Each row gives one of 15 crystals of space group I-4m2, with the elastic constant C13 and minimum optical phonon frequency calculated with PET-OMat-S in UPET 0.3.1.

| crystal | C13 (GPa) | min. optical phonon at Γ (cm⁻¹) |
|---|---|---|
| In2AgAsSe2 | 37 | 34 |
| Y2MoGeS8 | 36 | -48 |
| MgZn2SeS2 | 48 | 71 |
| TiFePdSi2 | 120 | 117 |
| ZrSi6C7 | 118 | 83 |
| HfFePdSi2 | 122 | 101 |
| Mg5TeS4 | 41 | 50 |
| CdCo2O3 | 105 | 79 |
| Er2H2C | 35 | 102 |
| FeCoB2 | 182 | 183 |
| ZrFePdSi2 | 116 | 125 |
| NbCoNiSi2 | 144 | 156 |
| La2Ga5In5Co | 23 | 24 |
| LaCoPdSi2 | 89 | 125 |
| HfSi2C3 | 123 | 154 |

As a rule, the elastic constant C13 is higher where the minimum optical phonon frequency is higher, with some exceptions. One exception is Er2H2C. It has a higher minimum optical phonon frequency than MgZn2SeS2, 102 cm⁻¹ against 71 cm⁻¹, but a lower elastic constant C13, 35 GPa against 48 GPa. In the table of phonon frequencies, a negative value denotes an imaginary frequency. Such a mode shows that the structure is not stable in this form. The calculations do not establish that each of these crystals can be made, and some exist only on paper.